## Table of band gap and mean nearest-neighbour distance for films that contain oxygen

The workflow computed band gap and mean nearest-neighbour distance for 14 films that contain oxygen. It used WC as the method and SIESTA as the program. The results are collected in the following table.

```
crystal,crystal structure,film,band gap (eV),mean nearest-neighbour distance (Å)
BaO(001),rock salt,8.2 Å,2.108,2.670
Ba2SnO4(001),I4/mmm,6.7 Å,2.657,2.294
Sr2SnO4(110),Cmce,5.2 Å,2.118,2.144
Mg3Cu2O5(001),–,"10 Å, Cu at the surface",0.000,2.109
In2O3(0001),R-3c,9.7 Å,1.450,2.104
HfWO4(010),Pmmm,3.4 Å,0.000,1.995
Cd3Ni2O5(110),–,"9 Å, Ni at the surface",0.000,1.991
Rh2O3(0001),R-3c,7.0 Å,0.284,1.970
LaNbO4(001),I4_1/a,5.7 Å,4.006,1.951
GeSnO4(001),–,"8 Å, O at the surface",0.845,1.904
LiCuO2(100),C2/m,5.0 Å,0.246,1.903
CuO(101),P4_2/mmc,5.1 Å,0.000,1.849
NbBO4(110),I4_1/amd,4.4 Å,2.373,1.588
LaBO3(010),–,"8 Å, O at the surface",3.801,1.578
```

No clear tendency links the mean nearest-neighbour distance to the band gap in these data. The largest mean nearest-neighbour distance in the table is that of BaO(001), 2.670 Å. The smallest is that of LaBO3(010), 1.578 Å. Sr2SnO4(110) and Mg3Cu2O5(001) have nearly the same mean nearest-neighbour distance, 2.144 Å and 2.109 Å. Their band gap differs clearly, with 2.118 eV for Sr2SnO4(110) and 0.000 eV for Mg3Cu2O5(001).